For 18 crystals of space group P4/nmm that contain oxygen, I calculated the formation energy and band gap with PBE in VASP, and the results are in the table below. Only the mean atomic mass is not a result of the calculations, since it follows from the formula.

| crystal | mean atomic mass (u) | formation energy (eV/atom) | band gap (eV) |
|---|---|---|---|
| LuFeBiO | 113.9 | -1.50 | 0.000 |
| CuBiSeO | 91.9 | -0.66 | 0.276 |
| As2Te2O | 84.2 | -0.12 | 0.000 |
| LaCrSbO | 82.2 | -1.58 | 0.000 |
| Hg3SiO5 | 78.9 | -1.03 | 0.000 |
| BaNaHfBiO6 | 64.4 | -2.24 | 1.230 |
| LaCuSO | 62.6 | -2.07 | 1.687 |
| LiPd2BiO4 | 61.6 | -1.06 | 0.334 |
| YZnAsO | 61.3 | -1.83 | 1.211 |
| LaFePO | 60.4 | -1.98 | 0.000 |
| LaFeNO | 56.2 | -1.49 | 0.000 |
| BaCaLuAsO6 | 52.3 | -2.58 | 3.104 |
| Cd3SiO5 | 49.5 | -1.66 | 0.951 |
| LiPd2AsO4 | 44.8 | -1.02 | 0.604 |
| TaVO5 | 44.6 | -2.62 | 1.805 |
| TaPO5 | 41.7 | -2.58 | 3.840 |
| Zn3SiO5 | 33.8 | -1.80 | 1.740 |
| Mg3SiO5 | 20.1 | -2.76 | 3.808 |

Looking at formation energy, As2Te2O comes out highest at -0.12 eV/atom and Mg3SiO5 lowest at -2.76 eV/atom. There is a tendency for a larger band gap to come with a lower formation energy. Compare LiPd2AsO4 with LaFePO. The band gap of LiPd2AsO4 is larger (0.604 eV against 0.000 eV), and still its formation energy of -1.02 eV/atom is higher than that of LaFePO, which is -1.98 eV/atom. Down the group, the formation energy increases step by step: Zn3SiO5 -1.80 eV/atom, Cd3SiO5 -1.66 eV/atom, Hg3SiO5 -1.03 eV/atom.

One caveat: calculations like these can't show that every crystal here can be made, and some exist only on paper.